### Outward shift of the neighbours and maximum shift of a host atom of platinum vacancies in crystals that contain platinum

The following table gives the outward shift of the neighbours and maximum shift of a host atom for 14 platinum vacancies in crystals that contain platinum. The values are results of EAM calculations run in LAMMPS 22 Jul 2025.

```
crystal  crystal structure                                                                               defect  mean outward shift of neighbours (Å)  max. shift of a host atom (Å)
Al2Pt         antifluorite                                                         Pt vacancy, cell of 47 atoms                                −0.270                          0.270
FeNi2Pt               Cmmm                                                         Pt vacancy, cell of 31 atoms                                −0.068                          0.160
AgPt3                 Cmmm  Pt vacancy (site 1 of 2), +0.5% biaxial strain in the (110) plane, cell of 31 atoms                                −0.043                          0.122
Cu3AgPt                R3m                                                         Pt vacancy, cell of 34 atoms                                −0.059                          0.104
PdPt                P4/mmm                Pt vacancy, −0.5% biaxial strain in the (001) plane, cell of 31 atoms                                −0.051                          0.079
Fe2PdPt             I4/mmm                                                         Pt vacancy, cell of 31 atoms                                −0.038                          0.077
CoPt                P4/mmm                                                         Pt vacancy, cell of 31 atoms                                −0.057                          0.077
FeNiPt2             P4/mmm                                                         Pt vacancy, cell of 31 atoms                                −0.065                          0.077
AgPt                  R-3m                                                         Pt vacancy, cell of 31 atoms                                −0.032                          0.069
Pd2Pt               I4/mmm                                                         Pt vacancy, cell of 26 atoms                                −0.030                          0.054
FeNi6Pt              Fm-3m                                                         Pt vacancy, cell of 31 atoms                                −0.050                          0.050
PdPt2               I4/mmm                                                         Pt vacancy, cell of 26 atoms                                −0.038                          0.049
Au3Pt5              I4/mmm                                 Pt vacancy (next to 4 Au and 8 Pt), cell of 31 atoms                                 0.013                          0.038
AuPt7                Fm-3m                                         Pt vacancy (next to 12 Pt), cell of 31 atoms                                −0.026                          0.026
```

As a rule, though not without exceptions, a larger maximum shift of a host atom is accompanied by a smaller outward shift of the neighbours. The trend does not hold for all pairs. The maximum shift of a host atom of the Pt vacancy in AgPt3 is larger than that of the Pt vacancy in FeNiPt2 (0.122 Å against 0.077 Å), but its outward shift of the neighbours is larger (−0.043 Å against −0.065 Å). Of all crystals listed, the Pt vacancy in Al2Pt shows the largest maximum shift of a host atom (0.270 Å). At the other end of the range stands the Pt vacancy in AuPt7, with 0.026 Å.